We consider 14 crystals of space group P3m1 that contain nitrogen. Their elastic constant C11, lattice parameter a and elastic constant C13 were calculated with UPET 0.3.1 at the PET-OMat-S level and are listed below. These calculations do not determine whether every crystal listed can be made. Several exist only on paper.

```
crystal,C11 (GPa),a (Å),C13 (GPa)
Al2GaAs2N,109,3.80,45.12
ScInPN,139,3.83,59.85
ZrHfMo4N6,438,2.92,217.42
HfTiMoN3,324,3.15,233.56
AlInB2N4,242,2.95,97.53
Al6AsN5,271,3.10,37.19
AlB2PN2,307,2.99,63.77
AlGa2P2N,154,3.69,45.40
ZrTaNbN3,396,3.19,250.12
GaIn2AsN2,128,3.69,59.61
GaIn2As2N,102,3.99,38.57
Al4GaBN6,287,3.06,99.59
TaNbCrN3,432,3.09,218.29
AlGa2InAs2N2,100,3.64,56.58
```

Of the crystals listed, GaIn2As2N has the largest lattice parameter a, 3.99 Å, and ZrHfMo4N6 the smallest, 2.92 Å. As the elastic constant C11 increases, the lattice parameter a mostly decreases.

An exception is ZrTaNbN3. Its elastic constant C11 of 396 GPa exceeds the 242 GPa of AlInB2N4, but its lattice parameter a, 3.19 Å, is larger than that of AlInB2N4, 2.95 Å. A mean lattice parameter a of 3.65 Å is found for the 6 crystals that contain gallium, compared with 3.15 Å for the rest.